For 10 crystals that contain cobalt, the net spin moment per atom outside the frozen 4f shells and volume per atom were calculated with PBE using VASP 6.6.1. The results are collected in the following table. Unlike the other columns, the mean atomic mass is derived from the formula alone and not from the calculations.

```
crystal                net moment per atom, without frozen 4f (μB)  volume per atom (Å³)  mean atomic mass (u)
Tb2AlCo (P6_3cm)                                             0.000                  21.2                   101
Nd4Mn2Ga16Co (P4/mmm)                                        0.170                  19.0                    81
SmCoPtGe2 (P4/nmm)                                           0.076                  17.9                   110
Er4Ga16Co3 (P4/mmm)                                          0.000                  17.4                    85
TmGaCo (Pnma)                                                0.000                  17.1                    99
SmMg2Co9 (P6_3/mmc)                                          1.067                  13.7                    61
HoGa6Co6 (Immm)                                              0.225                  13.7                    72
PrGaCo6Si5 (P6mm)                                            0.000                  13.0                    54
Nd2Co19Si3 (C2/m)                                            0.940                  12.4                    62
NdMn4Co8 (I4/mmm)                                            1.154                  12.4                    64
```

As a rule, though not without exceptions, a larger volume per atom is accompanied by a higher mean atomic mass. A counterexample is provided by Nd4Mn2Ga16Co and TmGaCo. The former has the larger volume per atom, 19.0 Å³ as opposed to 17.1 Å³, but the lower mean atomic mass, 81 u as opposed to 99 u.